### Computed maximum atomic spin moment and gap between filled and empty levels of carbon-doped crystals

Here you find 6 carbon-doped crystals. For each of them, the maximum atomic spin moment and gap between filled and empty levels were calculated with mBJ in VASP 6.6.1, and the table shows the results. The structures used here come from an earlier relaxation with PBEsol, not with the method of the present calculations.

```
crystal  crystal structure                     defect  max. spin moment of an atom (μB)  gap between filled and empty levels (eV)
Si3N4                 P31c  C-doped, cell of 28 atoms                               0.4                                       2.8
Ge3N4               P6_3/m  C-doped, cell of 28 atoms                               0.4                                       2.6
Sc2GaN3               Immm  C-doped, cell of 30 atoms                               0.3                                       0.0
BeSiN2               I-42d  C-doped, cell of 32 atoms                               0.4                                       1.6
ScInN2                R-3m  C-doped, cell of 28 atoms                               0.3                                       0.4
Si2N2O              Cmc2_1  C-doped, cell of 30 atoms                               0.4                                       3.8
```

On the whole, the maximum atomic spin moment rises with the gap between filled and empty levels: where the gap between filled and empty levels is larger, the maximum atomic spin moment is mostly larger too. Of all crystals in the table, C-doped Si2N2O has the largest gap between filled and empty levels (3.8 eV), and C-doped Sc2GaN3 has the smallest gap between filled and empty levels (0.0 eV).